### Crystals that contain germanium: effective electron mass and minimum direct gap

The table lists effective electron mass and minimum direct gap for 9 crystals that contain germanium, calculated with mBJ in VASP. Before these calculations, all structures were relaxed with PBE. The mean atomic mass is not a result of the calculations, but follows directly from the chemical formula.

```
crystal	electron mass (mₑ)	minimum direct gap (eV)	mean atomic mass (u)
ZrGe2N4 (R3m)	0.19	1.76	42
SiGeSn2O8 (Pmmm)	0.28	2.52	39
Mg4SiGe3N8 (P1)	0.33	3.87	28
ScTaGe2O6 (Fm-3m)	0.36	2.61	47
HfGeO4 (P-4m2)	0.36	2.51	53
HfGeO4 (Cmmm)	0.41	3.22	53
Mg2SiGeO6 (Cm)	0.47	4.94	25
Si4GeSnO12 (C2)	0.61	5.77	28
ZrTiGe2O6 (Amm2)	2.04	2.89	38
```

The effective electron mass ranges from 0.19 mₑ for ZrGe2N4 to 2.04 mₑ for ZrTiGe2O6. In most pairs of crystals, the one with the larger effective electron mass also has the larger minimum direct gap. The comparison of ZrTiGe2O6 with Mg4SiGe3N8 runs against the tendency: the effective electron mass of ZrTiGe2O6 is larger (2.04 mₑ against 0.33 mₑ), whereas its minimum direct gap is smaller (2.89 eV against 3.87 eV).